Results for aluminium-doped crystals: substitution energy and distance to the site's neighbours

We report the substitution energy and distance to the site's neighbours of 16 aluminium-doped crystals. All values were computed with SevenNet-l3i5 in SevenNet.

| crystal | crystal structure | defect | substitution energy (eV) | mean distance to neighbours (Å) |
|---|---|---|---|---|
| Si3N4 | P6_3/m | Al-doped, cell of 28 atoms | 1.2 | 1.844 |
| Sc2InN3 | P-3m1 | Al-doped, cell of 36 atoms | -2.3 | 2.148 |
| CoNiSi4 | R-3m | Al-doped, cell of 24 atoms | -0.2 | 2.554 |
| YScInN3 | I4mm | Al-doped, cell of 30 atoms | 2.4 | 2.299 |
| Si3Ge3C2 | P3m1 | Al-doped, cell of 32 atoms | 0.2 | 2.377 |
| Zn2CdTe3 | P6_3mc | Al-doped, cell of 36 atoms | 0.1 | 2.694 |
| Cd2Hg2Te3Se | R3m | Al-doped, cell of 32 atoms | -0.7 | 2.683 |
| PbTe | rock salt | Al-doped, cell of 32 atoms | 0.7 | 3.029 |
| Bi | R-3m | Al-doped, cell of 32 atoms | 0.7 | 3.130 |
| V3Co | Pm-3n | Al-doped, cell of 32 atoms | 0.3 | 2.644 |
| VFeB2 | Amm2 | Al-doped, cell of 28 atoms | 0.6 | 2.263 |
| Hf2TiMoSi4 | Pm | Al-doped, cell of 32 atoms | 0.8 | 2.674 |
| Zn6SeS5 | P3m1 | Al-doped, cell of 36 atoms | -0.4 | 2.309 |
| FeNi | P4/mmm | Al-doped, cell of 32 atoms | -0.9 | 2.538 |
| Si7Ge3 | Imm2 | Al-doped, cell of 30 atoms | 0.2 | 2.464 |
| Ti6Sn2B | P-62m | Al-doped, cell of 27 atoms | 0.2 | 2.808 |

In this set, the substitution energy does not follow the distance to the site's neighbours in any clear way. A similar distance to the site's neighbours does not imply a similar substitution energy here. Al-doped YScInN3 and Al-doped Zn6SeS5 have distances to the site's neighbours of 2.299 Å and 2.309 Å but substitution energies of 2.4 eV and -0.4 eV.